For 8 crystals that contain platinum, the elastic constant C12, Debye temperature and shear modulus were calculated with PET-OMAD-S, using UPET. The results are collected in the following table.

| crystal | structure | C12 (GPa) | elastic Debye temperature (K) | shear modulus (GPa) |
|---|---|---|---|---|
| GaInPt | half-Heusler | 91.7 | 177 | 21.5 |
| PtTe2 | CdI2 type | 53.6 | 176 | 23.7 |
| ZnAgPt2 | P4/mmm | 106.1 | 246 | 51.0 |
| Pt2Ge | I4/mmm | 204.3 | 244 | 53.4 |
| CuPt | WC type | 164.1 | 298 | 71.7 |
| Al3Pt2 | P-3m1 | 105.1 | 369 | 76.9 |
| LiPt3 | Cu3Au type | 160.5 | 331 | 101.7 |
| PtRu2 | CdI2 type | 206.3 | 432 | 155.6 |

The elastic constant C12 ranged from 53.6 GPa for PtTe2 to 206.3 GPa for PtRu2. In most cases, a crystal with a higher shear modulus than another also had a higher elastic constant C12. This did not hold for Al3Pt2 and Pt2Ge. The shear modulus of Al3Pt2 was higher (76.9 GPa against 53.4 GPa), while its elastic constant C12 was lower (105.1 GPa against 204.3 GPa).